## Bulk modulus and entropy at 298 K of crystals of space group Pm-3m that contain sulfur

Using UPET with PET-OMAD-S, the bulk modulus and entropy at 298 K were calculated for 16 crystals of space group Pm-3m that contain sulfur, and the results are collected in the table below.

```
crystal  bulk modulus (GPa)  entropy at 298 K (J/(K·mol of atoms))
Mg3PbS4                67.4                                     33
BaSr3S4                49.3                                     36
YPb3S4                 62.3                                     42
LaPb3S4                59.5                                     44
Ca3MgS4                61.3                                     29
La4PS3                 94.7                                     35
Sc4SN3                165.3                                     19
La4P3S                 79.6                                     36
Y4Se3S                 83.5                                     35
Li8TeS3                35.2                                     23
Sr4SeS3                48.3                                     36
Li8Te3S                28.2                                     28
YSc3S4                104.3                                     26
Ca4TeS3                53.3                                     33
SrCa3S4                56.6                                     30
Y4SeS3                 93.1                                     31
```

No clear tendency links the bulk modulus to the entropy at 298 K in these results. For the crystals that contain lead, 3 in total, the mean entropy at 298 K is 40 J/(K·mol of atoms). For the rest it is 31 J/(K·mol of atoms). YPb3S4 and Ca3MgS4 have nearly the same bulk modulus (62.3 GPa and 61.3 GPa), but their entropy at 298 K is clearly different, 42 J/(K·mol of atoms) for YPb3S4 and 29 J/(K·mol of atoms) for Ca3MgS4.